The table below gives the calculated band gaps of 8 crystals of space group Cm, obtained with LDA in VASP 6.6.1. All structures were relaxed with PBEsol before these calculations. The mean atomic mass column is derived from the formula and is not a result of the runs.

```
crystal	band gap (eV)	mean atomic mass (u)
CdAu2PbTeS3	0.0	117.17
Cd2SeS	0.7	83.96
Si3Ge5Sn4	0.0	76.85
Ga5BP6	1.0	45.44
Co3Ni3Pd4	0.0	77.86
Al5BP6	1.1	27.63
CdSnTeSe	0.0	109.42
In5BP6	0.5	64.23
```

Down the group the band gap drops steadily: Al5BP6 1.1 eV, Ga5BP6 1.0 eV, In5BP6 0.5 eV. Crystals with a larger band gap tend to have a lower mean atomic mass. Not every pair fits. Cd2SeS has a band gap of 0.7 eV and Si3Ge5Sn4 one of 0.0 eV, yet the mean atomic mass of Cd2SeS (83.96 u) is higher than that of Si3Ge5Sn4 (76.85 u). Splitting the table, the 3 crystals that contain boron give a mean band gap of 0.9 eV, the remainder 0.1 eV.

Calculated with LDA, band gaps generally come out smaller than measured ones.